### Calculated Poisson's ratio, lattice parameter c, elastic constant C12 and Debye temperature of crystals of space group I-42d that contain sulfur

For 11 crystals of space group I-42d that contain sulfur, the Poisson's ratio, lattice parameter c, elastic constant C12 and Debye temperature were calculated with PET-OMat-S, using UPET 0.3.1, and are listed below.

| crystal | Poisson's ratio | c (Å) | C12 (GPa) | elastic Debye temperature (K) |
|---|---|---|---|---|
| LiAlS2 | 0.2761 | 10.304 | 28.9 | 420 |
| Ga2SiS | 0.2387 | 11.384 | 44.2 | 374 |
| GaCuS2 | 0.2978 | 10.591 | 61.4 | 357 |
| LiGaS2 | 0.2701 | 10.424 | 27.5 | 350 |
| CuInS2 | 0.3299 | 11.193 | 54.3 | 276 |
| LiInS2 | 0.2952 | 11.270 | 27.3 | 267 |
| NaGaS2 | 0.3272 | 9.483 | 26.5 | 259 |
| AgGaS2 | 0.3493 | 10.590 | 53.3 | 252 |
| MgHgS2 | 0.3469 | 11.745 | 45.6 | 221 |
| NaInS2 | 0.3563 | 10.727 | 25.8 | 200 |
| Hg2SeS | 0.3428 | 12.257 | 38.7 | 158 |

In the table, the Poisson's ratio of NaInS2 (0.3563) is the highest, and that of Ga2SiS (0.2387) the lowest. Ordering the crystals by Debye temperature shows that the Poisson's ratio is generally lower where the Debye temperature is higher. The tendency does not hold for AgGaS2 compared with Hg2SeS. Although the Debye temperature of AgGaS2 is higher, at 252 K against 158 K, its Poisson's ratio of 0.3493 is higher than the 0.3428 of Hg2SeS. For the 3 crystals that contain lithium, the mean Poisson's ratio is 0.2805. The remaining entries average 0.3236. Along LiAlS2 0.2761, LiGaS2 0.2701, LiInS2 0.2952, where only one element changes down its group, the Poisson's ratio shows no steady trend.